How silicon-doped crystals compare in maximum gap near the Fermi level and change in volume per atom

Using Quantum ESPRESSO 7.5 and PBEsol, we calculated the maximum gap near the Fermi level and change in volume per atom for 14 silicon-doped crystals, and the table shows the results.

<table>
<tr><th>crystal</th><th>crystal structure</th><th>defect</th><th>max. gap near the Fermi level (eV)</th><th>change in volume (%)</th></tr>
<tr><td>ZrHf2TiO8</td><td>I-4</td><td>Si-doped, cell of 48 atoms</td><td>3.3</td><td>−1.3</td></tr>
<tr><td>BN</td><td>wurtzite</td><td>Si-doped, −0.75% biaxial strain in the (0001) plane, cell of 36 atoms</td><td>2.6</td><td>2.6</td></tr>
<tr><td>AlGaInP3</td><td>Imm2</td><td>Si-doped, cell of 30 atoms</td><td>1.2</td><td>0.5</td></tr>
<tr><td>VAlC2</td><td>P6_3mc</td><td>Si-doped, cell of 32 atoms</td><td>0.5</td><td>−1.2</td></tr>
<tr><td>GaInAsP</td><td>Pmm2</td><td>Si-doped, cell of 32 atoms</td><td>0.3</td><td>0.4</td></tr>
<tr><td>GaN</td><td>wurtzite</td><td>Si-doped, cell of 36 atoms</td><td>1.9</td><td>0.0</td></tr>
<tr><td>AlBPN</td><td>R3m</td><td>Si-doped, cell of 28 atoms</td><td>0.8</td><td>5.3</td></tr>
<tr><td>Sc2GaInN4</td><td>P3m1</td><td>Si-doped, cell of 32 atoms</td><td>1.4</td><td>−0.3</td></tr>
<tr><td>BPS4</td><td>I-4</td><td>Si-doped, cell of 30 atoms</td><td>1.9</td><td>2.6</td></tr>
<tr><td>AlGaB4N6</td><td>Pm</td><td>Si-doped, cell of 24 atoms</td><td>1.3</td><td>4.2</td></tr>
<tr><td>BaZrP2O8</td><td>P-3m1</td><td>Si-doped, cell of 36 atoms</td><td>4.0</td><td>0.5</td></tr>
<tr><td>Li2AlGaO4</td><td>C2/m</td><td>Si-doped, cell of 32 atoms</td><td>4.5</td><td>1.0</td></tr>
<tr><td>Sc2GaN3</td><td>P-3m1</td><td>Si-doped, cell of 24 atoms</td><td>0.5</td><td>−2.1</td></tr>
<tr><td>ScGaInN3</td><td>P3m1</td><td>Si-doped, cell of 24 atoms</td><td>1.1</td><td>−1.2</td></tr>
</table>

No crystal in the table exceeds the maximum gap near the Fermi level of Si-doped Li2AlGaO4, at 4.5 eV, and none falls below that of Si-doped GaInAsP, at 0.3 eV. Knowing the change in volume per atom of a crystal here tells you little about its maximum gap near the Fermi level. Averaged over the 3 crystals that contain oxygen, the maximum gap near the Fermi level is 3.9 eV. Averaged over all the others, it is 1.2 eV.